### Point defects in crystals that contain magnesium compared by maximum gap near the Fermi level and maximum atomic spin moment

The table lists the maximum gap near the Fermi level and maximum atomic spin moment of 18 point defects in crystals that contain magnesium, calculated with r2SCAN+rVV10 in the unnamed code. All structures were first relaxed using r2SCAN.

| crystal | crystal structure | defect | max. gap near the Fermi level (eV) | max. spin moment of an atom (μB) |
|---|---|---|---|---|
| MgIn4HgS8 | F-43m | Au-doped, cell of 56 atoms | 1.04 | 0.19 |
| Mg2ZnO3 | P2/m | Li-doped, cell of 48 atoms | 3.71 | 0.09 |
| MgZnCd2TeS3 | Pm | Tl-doped, cell of 32 atoms | 0.59 | 0.16 |
| Mg2AlAgTe4 | I-42m | Sb-doped, cell of 40 atoms | 1.57 | 0.26 |
| Mg2Cd3Se5 | I-4m2 | Bi-doped, cell of 50 atoms | 0.94 | 0.29 |
| MgSe | wurtzite | Bi-doped, cell of 72 atoms | 1.80 | 0.32 |
| MgCu2SiSe4 | Pmn2_1 | Sb-doped, cell of 32 atoms | 0.79 | 0.16 |
| Mg2Cd3Se4S | Imm2 | Cd vacancy (next to 1 S and 3 Se), cell of 29 atoms | 1.63 | 0.34 |
| MgGaInO4 | R3m | Cd-doped, cell of 28 atoms | 2.21 | 0.17 |
| MgV2O6 | Amm2 | N-doped, cell of 36 atoms | 0.84 | 0.52 |
| MgZn6Te2Se5 | R3m | Fe-doped, cell of 42 atoms | 0.52 | 3.37 |
| MgTi2O5 | Cmcm | Cu-doped, cell of 48 atoms | 1.26 | 0.70 |
| MgZnO2 | P3m1 | Zn vacancy (site 3 of 3), cell of 47 atoms | 3.09 | 0.28 |
| MgZn3Te4 | Pmm2 | Sb-doped, cell of 32 atoms | 0.55 | 0.28 |
| MgZn4O5 | I4/mmm | Cu-doped, cell of 50 atoms | 0.69 | 0.66 |
| Mg2ZnCd2S5 | Imm2 | As-doped, cell of 30 atoms | 1.33 | 0.37 |
| Mg2CdSe3 | Cc | As-doped, cell of 36 atoms | 1.43 | 0.42 |
| MgO | wurtzite | 2.78% N | 1.96 | 0.61 |

Across this table, the maximum gap near the Fermi level gives no clear guide to the maximum atomic spin moment. Of all the entries, Li-doped Mg2ZnO3 has the largest maximum gap near the Fermi level, at 3.71 eV. The smallest is that of Fe-doped MgZn6Te2Se5, at 0.52 eV. The mean maximum gap near the Fermi level is 1.97 eV over the 7 crystals that contain oxygen and 1.11 eV over the remainder.